### Point defects in crystals that contain sulfur: calculated defect formation energy, outward shift of the neighbours and maximum shift of a host atom

Calculations with PBE+D3(BJ) in VASP provided the defect formation energy, outward shift of the neighbours and maximum shift of a host atom of the 9 point defects in crystals that contain sulfur listed here.

| crystal | crystal structure | defect | defect formation energy (eV) | mean outward shift of neighbours (Å) | max. shift of a host atom (Å) |
|---|---|---|---|---|---|
| MoSeS | P3m1 | Se vacancy (site 3 of 4), cell of 35 atoms | 2.82 | -0.03 | 0.035 |
| In2SeS | P-3m1 | S-on-Se antisite, −1.5% biaxial strain in the (0001) plane, cell of 32 atoms | -0.27 | -0.03 | 0.028 |
| PtSnSe2S2 | P2/m | S-on-Se antisite, cell of 24 atoms | -0.15 | -0.01 | 0.038 |
| WMoS4 | R3m | W vacancy, cell of 23 atoms | 6.43 | -0.01 | 0.062 |
| HfSnSe2S2 | Pm | Se-on-S antisite (next to 1 Hf and 2 Sn), cell of 24 atoms | 0.32 | 0.03 | 0.077 |
| TiMoSeS3 | P3m1 | Se-on-S antisite (site 2 of 3), cell of 24 atoms | 0.43 | 0.03 | 0.044 |
| Hf2Se3S | P3m1 | Se-on-S antisite, −2% biaxial strain in the (0001) plane, cell of 24 atoms | 0.58 | 0.03 | 0.034 |
| ZrSnTe2S2 | P3m1 | Sn-on-Te antisite (next to 3 Sn), cell of 24 atoms | 0.03 | 0.06 | 0.533 |
| LiTi3S6 | P-3m1 | Li-on-S antisite (site 3 of 3), cell of 40 atoms | 3.81 | 0.19 | 0.350 |

The Sn-on-Te antisite in ZrSnTe2S2 shows the largest maximum shift of a host atom in the table, 0.533 Å, while the S-on-Se antisite in In2SeS shows the smallest, 0.028 Å. Crystals with a larger outward shift of the neighbours mostly have a larger maximum shift of a host atom as well. The tendency fails for the Se-on-S antisite in Hf2Se3S and the W vacancy in WMoS4. Although the Se-on-S antisite in Hf2Se3S has the larger outward shift of the neighbours, 0.03 Å against -0.01 Å, its maximum shift of a host atom of 0.034 Å is smaller than the 0.062 Å of the W vacancy in WMoS4. A mean maximum shift of a host atom of 0.043 Å is found for the 6 crystals that contain selenium, against 0.315 Å for the remaining ones. Energies of the neutral defects are referenced to the pure elements, with which atoms are exchanged.